## Surface energy and mean nearest-neighbour distance, films with (110) faces

11 films with (110) faces. Columns: surface energy and mean nearest-neighbour distance. Values calculated with MACE-MPA-0, run in MACE 0.3.16.

\begin{tabular}{lrrrr}
\hline
crystal & crystal structure & film & surface energy (J/m²) & mean nearest-neighbour distance (Å) \\
\hline
AlN(110) & zinc blende & 7.8 Å & 2.2 & 1.8586 \\
FeCoNi2B2(110) & Fmm2 & 7.2 Å & 2.8 & 2.0325 \\
YRh(110) & CsCl type & 12.0 Å & 1.1 & 2.9255 \\
ScTaO4(110) & I4\_1md & 9.5 Å & 1.0 & 1.9463 \\
LuNiSb(110) & half-Heusler & 6.6 Å & 1.1 & 2.6198 \\
TiTaO4(110) & I4\_1md & 4.7 Å & 0.8 & 1.8830 \\
Fe(110) & bcc & 4.0 Å & 2.3 & 2.4080 \\
W(110) & bcc & 13.4 Å & 3.3 & 2.7250 \\
Al2Pt(110) & antifluorite & 12.5 Å & 1.1 & 2.5299 \\
FeCoNi2(110) & Pmmm & 8.0 Å & 2.2 & 2.4441 \\
CdS(110) & zinc blende & 4.2 Å & 0.3 & 2.4890 \\
\hline
\end{tabular}

The highest surface energy belongs to W(110) (3.3 J/m²) and the lowest to CdS(110) (0.3 J/m²). Mean nearest-neighbour distance versus surface energy: no discernible pattern. 3 crystals contain iron. Their mean surface energy is 2.4 J/m², against 1.4 J/m² for the rest.